## Volume per atom and density of crystals of space group P6/mmm

I calculated the volume per atom and density of 6 crystals of space group P6/mmm with RPBE+D4. The program used was VASP. The results are collected in the table. The mean atomic mass follows from the formula alone. No calculation was needed for it.

| crystal | volume per atom (Å³) | mean atomic mass (u) | density (g/cm³) |
|---|---|---|---|
| MgB2 | 9.20 | 15.3 | 2.8 |
| TiB2 | 8.14 | 23.2 | 4.7 |
| Si | 14.02 | 28.1 | 3.3 |
| ZrB2 | 9.91 | 37.6 | 6.3 |
| HfB2 | 9.62 | 66.7 | 11.5 |
| TlBi2 | 30.91 | 207.4 | 11.1 |

Among these crystals, the volume per atom is largest for TlBi2, with 30.91 Å³. It is smallest for TiB2, with 8.14 Å³. Most crystals with a higher mean atomic mass also show a larger volume per atom. This does not have to hold for every pair. The trend does not hold for HfB2 and Si. HfB2 has a mean atomic mass of 66.7 u, while Si has 28.1 u. However, HfB2 has a volume per atom of 9.62 Å³, which is smaller than the 14.02 Å³ of Si.